Calculated values (optB88-vdW, CP2K 2026.2) of the lattice parameter c and formation energy are listed for 6 crystals of space group P4/nmm that contain silicon.

```
crystal	c (Å)	formation energy (eV/atom)
TaVSi	6.883	-0.13
SrSiN2	7.651	-1.07
ZrSiS	8.117	-1.36
HfTaSi	7.360	-0.60
ZrSiTe	10.069	-0.78
ZrTaSi	7.452	-0.66
```

Crystals with a larger lattice parameter c mostly have a lower formation energy. ZrSiTe and SrSiN2 go against this. ZrSiTe has the larger lattice parameter c (10.069 Å against 7.651 Å), yet its formation energy is higher: −0.78 eV/atom against −1.07 eV/atom. Of all entries, ZrSiTe has the largest lattice parameter c and TaVSi the smallest: 10.069 Å and 6.883 Å. The 3 crystals that contain tantalum have a mean lattice parameter c of 7.232 Å, the others one of 8.612 Å.